**Computed values of gap between filled and empty levels and maximum atomic spin moment for point defects in crystals that contain nitrogen**

The table below lists the gap between filled and empty levels and maximum atomic spin moment of 10 point defects in crystals that contain nitrogen, all calculated with HSE03 in the unnamed code. Keep in mind that a different method, PBE, was used to relax the crystal structures before these calculations were done.

```
crystal      crystal structure                                                                      defect  gap between filled and empty levels (eV)  max. spin moment of an atom (μB)
BaCa3Zn2N4                Amm2                                                   C-doped, cell of 30 atoms                                     0.000                               0.2
Y2ScInN4                I4/mmm                                                 Y vacancy, cell of 31 atoms                                     0.000                               0.4
Y2Al2GaInN6                 P1                                                                    16.7% Ti                                     0.083                               0.6
Si3Ge3N8                    Pm                                                                    8.33% Al                                     0.130                               0.3
AlGa2N3                 P6_3mc                                                  Pb-doped, cell of 36 atoms                                     0.483                               0.2
InAlN2                    P3m1  N interstitial, +1.5% biaxial strain in the (0001) plane, cell of 37 atoms                                     0.556                               0.3
ScAlInN3                    Cc                                                  Zn-doped, cell of 36 atoms                                     0.575                               0.4
ZnAl6SiN8                   Pm                                   N vacancy (site 6 of 6), cell of 31 atoms                                     0.887                               0.1
Ge2SiN4                     Cc                                  Ge vacancy (site 1 of 2), cell of 27 atoms                                     1.240                               0.6
YSc2Al2InN6                 P1                                                                     8.33% C                                     1.259                               0.4
```

If you compare the gap between filled and empty levels with the maximum atomic spin moment crystal by crystal, no clear trend appears.